# Substitution energy and change in volume per atom of bismuth-doped crystals: calculated values

Below are the substitution energy and change in volume per atom of 13 bismuth-doped crystals, all calculated with PBEsol using VASP.

| crystal | crystal structure | defect | substitution energy (eV) | change in volume (%) |
|---|---|---|---|---|
| Si2GeN4 | Imma | Bi-doped, cell of 28 atoms | 6.1 | 5.455 |
| NiSi2 | fluorite | Bi-doped, cell of 24 atoms | 2.9 | 5.865 |
| Si2GeSn | P-4m2 | Bi-doped, +2% biaxial strain in the (001) plane, cell of 32 atoms | 1.0 | 0.372 |
| Cs4Au7Sn2 | R-3m | Bi-doped, cell of 26 atoms | 0.4 | 1.887 |
| TeSe5 | P1 | Bi-doped, cell of 30 atoms | -0.2 | 1.085 |
| Ca2Au2Pb | P4/mbm | Bi-doped, cell of 30 atoms | -0.4 | 0.258 |
| Si5GeSn2 | R3m | Bi-doped, cell of 32 atoms | 0.9 | 2.419 |
| Si3Sn3N8 | P-6 | Bi-doped, cell of 28 atoms | 5.9 | 5.701 |
| Hg2TeS | R3m | Bi-doped, cell of 28 atoms | 1.1 | 0.170 |
| Sc5Pb3 | P6_3/mcm | Bi-doped, cell of 32 atoms | -0.4 | -0.010 |
| CoNiO2 | R-3m | Bi-doped, cell of 28 atoms | 2.8 | 9.248 |
| Ti5Sn3 | P6_3/mcm | Bi-doped, cell of 32 atoms | 0.6 | 0.533 |
| ZnS | P6_3mc | Bi-doped, cell of 32 atoms | 3.5 | 3.732 |

Crystals with a larger change in volume per atom mostly have a higher substitution energy as well. The tendency does not hold for Bi-doped Cs4Au7Sn2 and Bi-doped Hg2TeS. With 1.887 % against 0.170 %, Bi-doped Cs4Au7Sn2 has the larger change in volume per atom, but its substitution energy, 0.4 eV, is lower than that of Bi-doped Hg2TeS, 1.1 eV. Bi-doped CoNiO2 and Bi-doped Si2GeN4 likewise do not follow the tendency. With 9.248 % against 5.455 %, Bi-doped CoNiO2 has the larger change in volume per atom, while its substitution energy, 2.8 eV, is lower than the 6.1 eV of Bi-doped Si2GeN4. All defects here are neutral. Their energies refer to atoms exchanged with the pure elements.